Below you'll find density, band gap and effective electron mass for 7 crystals that contain germanium. These are calculated values. I used SIESTA 5.4.2 with BLYP. BLYP tends to give slightly larger volumes than measured, so slightly lower densities.

| crystal | structure | density (g/cm³) | band gap (eV) | electron mass (mₑ) |
|---|---|---|---|---|
| SiGeN2O | Cc | 3.5 | 3.3 | 0.5 |
| SiGeO4 | Cc | 3.0 | 3.9 | 0.7 |
| ScTaPd2Ge2 | R3m | 8.3 | 0.6 | 1.1 |
| Ga4GeO8 | C2/m | 5.2 | 1.5 | 0.2 |
| ZrGeO4 | P-4m2 | 5.4 | 0.5 | 0.2 |
| Si2GeSnO8 | P1 | 3.2 | 2.6 | 0.7 |
| SiGeO4 | P2_1 | 3.0 | 3.5 | 0.7 |

Crystals with a higher density mostly have a smaller band gap. It's a tendency, not a rule. It doesn't hold for every pair. SiGeN2O has a density of 3.5 g/cm³ and Si2GeSnO8 one of 3.2 g/cm³. Still, the band gap of SiGeN2O (3.3 eV) is larger than that of Si2GeSnO8 (2.6 eV).